The table below lists the change in volume per atom, maximum gap near the Fermi level and distance to the site's neighbours of 7 point defects in crystals that contain tellurium, as calculated with r2SCAN+D3(BJ) in the unnamed code.

```
crystal      crystal structure                      defect  change in volume (%)  max. gap near the Fermi level (eV)  mean distance to neighbours (Å)
SrZrTeO6                  P312  Hf-doped, cell of 54 atoms                  -0.1                                3.46                           2.0859
Ga2TeS2                 I4_1md  Sb-doped, cell of 40 atoms                   0.0                                1.14                           2.6198
Bi2Te3                    R-3m  Se-doped, cell of 35 atoms                  -0.8                                0.66                           3.1584
InSiTe3                  P-31m   S-doped, cell of 30 atoms                  -1.5                                0.64                           2.1358
As2Te3                    C2/m                    5.56% Bi                  -0.5                                0.47                           2.8383
Ga2In2TeSe3                R3m  As-doped, cell of 32 atoms                  -1.2                                0.40                           2.4447
Cd3TeSe2                  P3m1                       25% P                  -2.4                                0.32                           2.5595
```

The maximum gap near the Fermi level ranges from 0.32 eV for Cd3TeSe2 with 25% P to 3.46 eV for Hf-doped SrZrTeO6. Crystals with a larger change in volume per atom tend to have a larger maximum gap near the Fermi level as well, although the relation is not strict. The comparison of Sb-doped Ga2TeS2 with Hf-doped SrZrTeO6 runs against this tendency. Although the change in volume per atom of Sb-doped Ga2TeS2 is larger, at 0.0 % compared with -0.1 %, its maximum gap near the Fermi level of 1.14 eV is smaller than the 3.46 eV of Hf-doped SrZrTeO6.